The table below gives the mean nearest-neighbour distance and surface energy of 13 films with (110) faces. All values come from PET-MAD-S 1.6 calculations carried out in UPET 0.3.1.

| crystal | crystal structure | film | mean nearest-neighbour distance (Å) | surface energy (J/m²) |
|---|---|---|---|---|
| ScCd(110) | CsCl type | 7.4 Å | 3.0281 | 1.2 |
| LuAu(110) | CsCl type | 15.0 Å | 2.9534 | 1.3 |
| AlIn6(110) | C2/m | 9.6 Å | 2.9348 | 0.4 |
| AuPd(110) | P4/mmm | 8.0 Å | 2.7946 | 1.4 |
| HgTe(110) | zinc blende | 9.2 Å | 2.7839 | 0.2 |
| YScAs2(110) | P4/mmm | 8.4 Å | 2.7744 | 0.7 |
| Pt5Rh(110) | P4/mmm | 5.8 Å | 2.6963 | 2.1 |
| InAs(110) | zinc blende | 6.6 Å | 2.6306 | 0.6 |
| MoSi2(110) | I4/mmm | 11.3 Å | 2.5387 | 2.2 |
| CdCu2(110) | I4/mmm | 6.5 Å | 2.5274 | 1.2 |
| NbP(110) | I4_1md | 10.5 Å | 2.4807 | 2.2 |
| Hf5C2N3(110) | I4/mmm | 6.8 Å | 2.2277 | 1.7 |
| CuCl(110) | zinc blende | 3.8 Å | 2.2194 | 0.1 |

Knowing the mean nearest-neighbour distance of a crystal in this table tells little about its surface energy. ScCd(110) shows the largest mean nearest-neighbour distance in the table (3.0281 Å), while CuCl(110) shows the smallest (2.2194 Å). A near match in mean nearest-neighbour distance between LuAu(110) (2.9534 Å) and AlIn6(110) (2.9348 Å) does not carry over to the surface energy, which is 1.3 J/m² for the one and 0.4 J/m² for the other.